On the minimum direct gaps of crystals of space group P-3m1

Calculations with LDA in FLEUR provide the minimum direct gaps of the 6 crystals of space group P-3m1 gathered in the table below. All structures had first been relaxed with PBE+D3(BJ), and the present calculations were carried out on these relaxed structures. The column of mean atomic masses is derived from the formulae and does not depend on the calculations.

```
crystal   minimum direct gap (eV)  mean atomic mass (u)
NiO2                         0.93                    30
HfSn4S10                     1.37                    65
TiSn2S6                      0.51                    53
In2Cd2O5                     0.50                    59
WTeSe                        1.35                   130
Hf2TiS6                      0.29                    66
```

The minimum direct gaps range from 0.29 eV for Hf2TiS6 up to 1.37 eV for HfSn4S10. In this table the minimum direct gap does not follow the mean atomic mass in any evident manner.